**Calculated values: maximum gap near the Fermi level and maximum atomic spin moment of point defects in crystals that contain oxygen**

Each of the 15 point defects in crystals that contain oxygen below is given with its maximum gap near the Fermi level and maximum atomic spin moment. These were calculated with HSE06@PBE in GPAW. The structures were not relaxed with the method used here. They were relaxed with PBEsol first.

| crystal | crystal structure | defect | max. gap near the Fermi level (eV) | max. spin moment of an atom (μB) |
|---|---|---|---|---|
| HfSiGe2O8 | Cmmm | 6.25% N | 1.787 | 0.261 |
| Mg4ZnO5 | C2/m | As-doped, cell of 30 atoms | 1.868 | 0.266 |
| CdSeO3 | Pnma | 8.33% N | 2.202 | 0.244 |
| SnC3O8 | C2 | Ga-doped, cell of 24 atoms | 2.291 | 0.223 |
| Na2GeO3 | Cmc2_1 | Sb-doped, cell of 36 atoms | 2.583 | 0.152 |
| KBe2BO3F2 | R32 | As-doped, cell of 36 atoms | 2.675 | 0.302 |
| RbCdH2I3O | Cc | N-doped, cell of 32 atoms | 2.999 | 0.278 |
| LuAl3O6 | R3 | Ge-doped, cell of 40 atoms | 3.433 | 0.248 |
| Mg3B2O6 | Pnnm | H interstitial, cell of 45 atoms | 3.632 | 0.083 |
| ZrHfO4 | P-4m2 | 25% Bi | 3.989 | 0.176 |
| Al2SiO5 | Pnma | Al vacancy (4-fold site), cell of 31 atoms | 4.345 | 0.469 |
| Al2O3 | C2/m | Al vacancy (4-fold site), cell of 29 atoms | 4.394 | 0.449 |
| Y2AlGaO6 | R3 | Hf-doped, cell of 40 atoms | 5.032 | 0.280 |
| Si3GeO8 | C2 | F interstitial, cell of 25 atoms | 5.508 | 0.212 |
| BeO | P4_2/mnm | 6.25% N | 5.570 | 0.255 |

The maximum atomic spin moment is largest for the Al vacancy in Al2SiO5 (0.469 μB) and smallest for the H interstitial in Mg3B2O6 (0.083 μB). Knowing the maximum gap near the Fermi level of a crystal here says little about its maximum atomic spin moment. Crystals that contain aluminium, 4 of them, have a mean maximum atomic spin moment of 0.361 μB. The remaining ones have a mean of 0.223 μB.